### Computed distance to the site's neighbours and change in volume per atom of point defects in crystals that contain molybdenum

For 12 point defects in crystals that contain molybdenum, distance to the site's neighbours and change in volume per atom were calculated with MACE-MPA-0+D3(BJ) in MACE. The table sums up what came out.

```
crystal     crystal structure                                                                defect  mean distance to neighbours (Å)  change in volume (%)
Mo4Se5S3                 P3m1                                            Nb-doped, cell of 36 atoms                           2.5168                  0.31
MoS2                 P6_3/mmc                                            Sc-doped, cell of 24 atoms                           2.4817                  1.17
WMoS4                    Pmmn                                                              12.5% Al                           2.3753                  0.28
Mo2TeSeS2                P3m1    Ta-doped, −3% biaxial strain in the (0001) plane, cell of 24 atoms                           2.4050                  0.24
Mo2TeSe2S                P3m1                                            Sb-doped, cell of 36 atoms                           2.7655                 −0.62
MoTeS                   P-3m1  As-doped, −0.8% biaxial strain in the (0001) plane, cell of 24 atoms                           2.5621                 −1.42
WMo3Se4S4                P3m1                                                               8.33% P                           2.4038                 −0.94
Mo2SeS3                Pmn2_1                                                                25% Fe                           2.2895                 −0.06
Rb2MoO4                  C2/m                                             S-doped, cell of 28 atoms                           2.2242                  3.96
WMo2Si6                  C222                                                              16.7% Al                           2.6239                  1.71
MoSe2                P6_3/mmc                                            Ir-doped, cell of 24 atoms                           2.5266                  0.98
W2Mo2Se3S5               P3m1                                                              16.7% Sb                           2.8183                  0.67
```

- There is no obvious pattern connecting change in volume per atom with distance to the site's neighbours in the table.
- S-doped Rb2MoO4 comes out on top for change in volume per atom with 3.96 %, while As-doped MoTeS sits at the bottom with −1.42 %.
- Crystals that contain sulfur (9 of them) average −0.04 % in change in volume per atom, compared with 2.22 % for the remainder.